The table below lists the maximum shift of a host atom and gap between filled and empty levels of 14 point defects in crystals that contain oxygen, all calculated with PBEsol in VASP 6.6.1.

| crystal | crystal structure | defect | max. shift of a host atom (Å) | gap between filled and empty levels (eV) |
|---|---|---|---|---|
| AlInO3 | P6_3/mmc | Al interstitial, cell of 31 atoms | 0.88 | 0.000 |
| LaCuSeO | P4/nmm | Cu-on-Se antisite, cell of 32 atoms | 0.08 | 0.000 |
| CuAgPO4 | P2_1/c | Ag vacancy, cell of 27 atoms | 0.27 | 0.000 |
| SrMnO3 | I4/mcm | Mn vacancy, cell of 39 atoms | 0.16 | 0.000 |
| La4Se3O4 | Amm2 | La vacancy (site 1 of 3), cell of 32 atoms | 0.68 | 0.000 |
| WO3 | ReO3 type | W vacancy, cell of 31 atoms | 0.02 | 0.000 |
| GaAgO2 | R-3m | Ga vacancy, cell of 27 atoms | 0.20 | 0.000 |
| AlInCu2O4 | R-3m | Al-on-In antisite, cell of 32 atoms | 0.19 | 0.885 |
| ZrTi2Pb3O9 | Pm | Pb vacancy (8-fold site), cell of 29 atoms | 0.69 | 0.907 |
| GeSnO4 | Cmmm | F interstitial, cell of 25 atoms | 0.91 | 1.054 |
| ScAl3O6 | Cm | O vacancy (next to 1 Al and 2 Sc), cell of 29 atoms | 0.19 | 1.169 |
| ScAl2GaO6 | R3 | O vacancy (site 1 of 2), cell of 39 atoms | 0.22 | 1.998 |
| Ba2ZrPbO6 | Fm-3m | Pb-on-Ba antisite, cell of 40 atoms | 0.01 | 2.252 |
| HfSiO4 | F-43m | O vacancy, cell of 23 atoms | 0.31 | 3.710 |

Sorting the crystals by gap between filled and empty levels does not bring any order into the maximum shift of a host atom. The maximum shift of a host atom ranges from 0.01 Å for the Pb-on-Ba antisite in Ba2ZrPbO6 to 0.91 Å for the F interstitial in GeSnO4.